# Density of states near the Fermi level and change in volume per atom for point defects in crystals that contain silicon

Listed below are 6 point defects in crystals that contain silicon with their density of states near the Fermi level and change in volume per atom. All values were calculated with PBEsol, using SIESTA 5.4.2.

| crystal | crystal structure | defect | DOS within 0.4 eV of the Fermi level (states/eV per atom) | change in volume (%) |
|---|---|---|---|---|
| BaSi2 | CdI2 type | 11.1% Sc | 0.327 | -3.10 |
| ZrTiSi2 | Pmn2_1 | 12.5% Ta | 0.364 | 0.06 |
| BaSrSi4 | P2/m | K-doped, cell of 24 atoms | 0.277 | 0.06 |
| Pt2Si | I4/mmm | Sn-doped, cell of 24 atoms | 0.367 | 2.64 |
| TiTaSi2 | P-6m2 | 25% Zr | 0.511 | 2.76 |
| PtSi | Pnma | 25% Pb | 0.303 | 12.51 |

The density of states near the Fermi level ranges from 0.277 states/eV per atom for K-doped BaSrSi4 to 0.511 states/eV per atom for TiTaSi2 with 25% Zr. Knowing the change in volume per atom of a crystal in this table says little about its density of states near the Fermi level.